Table of densities of states near the Fermi level for crystals of space group P3m1

Here we look at 14 crystals of space group P3m1. Their densities of states near the Fermi level were calculated with rSCAN in GPAW and are given in the table. All structures used here had first been relaxed with PBEsol. The mean atomic mass in the table is not a result of the calculations. It follows directly from the formula.

| crystal | DOS within 0.2 eV of the Fermi level (states/eV per atom) | mean atomic mass (u) |
|---|---|---|
| TaAlC2 | 0.11 | 58 |
| Ge3Sn | 0.05 | 84 |
| Ge3C | 0.09 | 57 |
| Si3Ge2C | 0.10 | 40 |
| Ti3Ta2 | 1.27 | 101 |
| Ge5C3 | 0.26 | 50 |
| Si2SnPbC2 | 0.25 | 68 |
| Si3C | 0.22 | 24 |
| BeGeAs2 | 0.03 | 58 |
| GaBSbAs | 0.36 | 69 |
| VAlC2 | 0.23 | 25 |
| Ge2Sn | 0.04 | 88 |
| Al2Cu2Au3Pd2 | 0.32 | 109 |
| Co2NiSiGe | 0.73 | 55 |

Of the crystals in the table, Ti3Ta2 has the highest density of states near the Fermi level, at 1.27 states/eV per atom, and BeGeAs2 has the lowest density of states near the Fermi level, at 0.03 states/eV per atom. Sorting by density of states near the Fermi level leaves the mean atomic mass without a clear pattern.